Using Quantum ESPRESSO with LDA, we obtained the band gaps of 12 crystals of space group Cm, listed below. We used structures previously relaxed at the PBEsol level. We list the mean atomic mass for reference. It follows from the formula.

```
crystal     band gap (eV)  mean atomic mass (u)
Sc2InBN4            0.897                    34
Sc2AlInN4           1.238                    36
YAs3O8              1.192                    37
LiInMoO4            2.403                    40
AlGaIn2O6           2.001                    42
SiGe                0.411                    50
Ni7PtSiGe7          0.000                    71
Al2GaSb2As          0.703                    74
TiNb2VSe8           0.000                    76
Hf2Al3Cu            0.000                    84
TaAsP               0.000                    96
Nb3Co6PtW3          0.000                   106
```

As a general tendency, the mean atomic mass is lower in crystals whose band gap is larger. For LiInMoO4 and Sc2InBN4 the pattern is reversed: LiInMoO4 leads in band gap (2.403 eV against 0.897 eV), yet its mean atomic mass is higher (40 u against 34 u). AlGaIn2O6 and YAs3O8 do not follow the tendency either, since AlGaIn2O6 has the larger band gap (2.001 eV vs. 1.192 eV) while its mean atomic mass is higher than that of YAs3O8 (42 u vs. 37 u). For the 3 crystals that contain oxygen, the band gap averages 1.865 eV. The other crystals average 0.361 eV.